### Degree of spin polarisation near the Fermi level, maximum atomic spin moment and volume per atom for crystals of space group P-6m2

I computed degree of spin polarisation near the Fermi level, maximum atomic spin moment and volume per atom for 10 crystals of space group P-6m2 with rev-vdW-DF2, using VASP. The results are in the table. The mean atomic mass column comes straight from the formula.

```
crystal    degree of spin polarisation (%)  max. spin moment of an atom (μB)  mean atomic mass (u)  volume per atom (Å³)
CrSbI                                   77                             3.696                100.22                  28.7
MnTeS                                   59                             1.724                 71.53                  19.3
MoSbF                                   47                             1.703                 78.90                  18.6
TiMoTe2S2                               25                             0.172                 77.19                  21.5
VReTe2Se2                               24                             0.773                108.38                  22.8
VPtTe2Se2                               24                             0.577                109.86                  23.0
VMoTe2Se2                               20                             0.810                 93.34                  22.7
NbFeS4                                  15                             1.393                 46.17                  17.6
VCrTe2Se2                               10                             0.786                 86.01                  21.7
VWSe2S2                                  6                             0.766                 76.14                  18.9
```

Where the mean atomic mass is higher, the volume per atom is mostly larger as well. MoSbF and MnTeS go against this. MoSbF has the higher mean atomic mass (78.90 u against 71.53 u), yet its volume per atom is smaller: 18.6 Å³ against 19.3 Å³. The volume per atom ranges from 17.6 Å³ for NbFeS4 to 28.7 Å³ for CrSbI. 4 crystals contain sulfur. Their volume per atom averages 19.3 Å³, against 22.9 Å³ for the remaining ones.